We ran HISS calculations in the unnamed plane-wave code for 8 point defects in crystals that contain germanium, and the table gives their maximum atomic spin moment and gap between filled and empty levels. The crystal structures had been relaxed with r2SCAN before these calculations.

```
crystal     crystal structure                               defect  max. spin moment of an atom (μB)  gap between filled and empty levels (eV)
MgAg2GeTe4              I-42m  Mg-on-Ge antisite, cell of 32 atoms                             0.156                                     0.000
BaGeB2O6                  R-3           Ga-doped, cell of 70 atoms                             0.098                                     0.252
Sr3GeO5                 P-43m           Al-doped, cell of 36 atoms                             0.253                                     0.000
SiGe3Sn2N8                R3m         Ge vacancy, cell of 27 atoms                             0.664                                     0.677
GeO2                     Pbcn            B-doped, cell of 24 atoms                             0.722                                     2.905
CuGeF6                    P-1  Cu-on-Ge antisite, cell of 32 atoms                             1.384                                     1.300
ZnGeO3                   Pnma           In-doped, cell of 40 atoms                             0.209                                     0.000
GeNi2O4                spinel           Cr-doped, cell of 28 atoms                             3.288                                     0.292
```

There is a tendency for the maximum atomic spin moment to be larger in crystals whose gap between filled and empty levels is larger. Ga-doped BaGeB2O6 and Al-doped Sr3GeO5 go against this. The gap between filled and empty levels is 0.252 eV for Ga-doped BaGeB2O6 and 0.000 eV for Al-doped Sr3GeO5, while the maximum atomic spin moment is 0.098 μB for Ga-doped BaGeB2O6 and 0.253 μB for Al-doped Sr3GeO5, so Ga-doped BaGeB2O6 has the smaller maximum atomic spin moment despite its larger gap between filled and empty levels. For the maximum atomic spin moment, the two ends of the table are Ga-doped BaGeB2O6 at 0.098 μB and Cr-doped GeNi2O4 at 3.288 μB.